# Density, lattice parameter a and band gap across a set of crystals of space group P-43m that contain arsenic

The table below lists the density, lattice parameter a and band gap of 12 crystals of space group P-43m that contain arsenic. All values were calculated with PBE in VASP 6.6.1.

| crystal | density (g/cm³) | a (Å) | band gap (eV) |
|---|---|---|---|
| Ga4SbAs3 | 5.12 | 5.875 | 0.00 |
| GaIn3As4 | 5.27 | 6.076 | 0.00 |
| In4SbAs3 | 5.34 | 6.303 | 0.00 |
| Ga3InAs4 | 5.14 | 5.866 | 0.00 |
| In4Sb3As | 5.37 | 6.526 | 0.00 |
| GaB3As4 | 5.15 | 5.061 | 0.46 |
| Ga4As3P | 4.82 | 5.687 | 0.49 |
| Ga3BAs4 | 5.14 | 5.519 | 0.53 |
| Al3BAs4 | 3.88 | 5.511 | 0.54 |
| Ga3AlAs4 | 4.68 | 5.740 | 0.55 |
| Ti3As4 | 4.17 | 5.610 | 0.67 |
| GaAl3As4 | 3.97 | 5.735 | 1.03 |

With 0.53 eV and 0.54 eV, Ga3BAs4 and Al3BAs4 are very close in band gap. Their density, however, is 5.14 g/cm³ for Ga3BAs4 and 3.88 g/cm³ for Al3BAs4. Crystals with a larger band gap mostly have a lower density, although this is a tendency and not a strict rule.

An exception is GaB3As4: its band gap is larger than that of Ga4SbAs3 (0.46 eV against 0.00 eV), yet its density is higher (5.15 g/cm³ against 5.12 g/cm³). Ti3As4 and Al3BAs4 also go against the tendency. Although Ti3As4 has a larger band gap than Al3BAs4, at 0.67 eV versus 0.54 eV, the density of Ti3As4 is higher, with 4.17 g/cm³ against 3.88 g/cm³ for Al3BAs4. The mean band gap is 0.00 eV for the 4 crystals that contain indium and 0.53 eV for the others.

Band gaps calculated with PBE are usually smaller than measured ones.